Below you'll find the effective hole mass and formation energy of 8 crystals of three elements. Everything was calculated in VASP at the r2SCAN level. The mean atomic mass is fixed by the formula alone and isn't an output of the calculations.

| crystal | structure | hole mass (mₑ) | formation energy (eV/atom) | mean atomic mass (u) |
|---|---|---|---|---|
| Hf2As2S | P-3m1 | 0.31 | −0.945 | 107.8 |
| Cs3P2Cl9 | P-3m1 | 0.96 | −1.420 | 55.7 |
| Li2SiN2 | I4/mmm | 1.31 | −0.511 | 14.0 |
| Zn4HgTe5 | R3m | 0.24 | −0.478 | 110.0 |
| HgPb5S6 | P-6m2 | 0.27 | −0.467 | 119.1 |
| Na3LiI4 | P-43m | 1.37 | −1.518 | 72.9 |
| In2AsP | P-4m2 | 0.10 | −0.377 | 83.9 |
| CaZn3O4 | Pmm2 | 5.07 | −1.968 | 37.5 |

The range of effective hole mass runs from 0.10 mₑ for In2AsP up to 5.07 mₑ for CaZn3O4. Formation energy and effective hole mass mostly pull in opposite directions in this table. It doesn't hold for Li2SiN2 compared with Hf2As2S. Its formation energy is higher (−0.511 eV/atom against −0.945 eV/atom), yet its effective hole mass, at 1.31 mₑ, is larger than that of Hf2As2S, at 0.31 mₑ.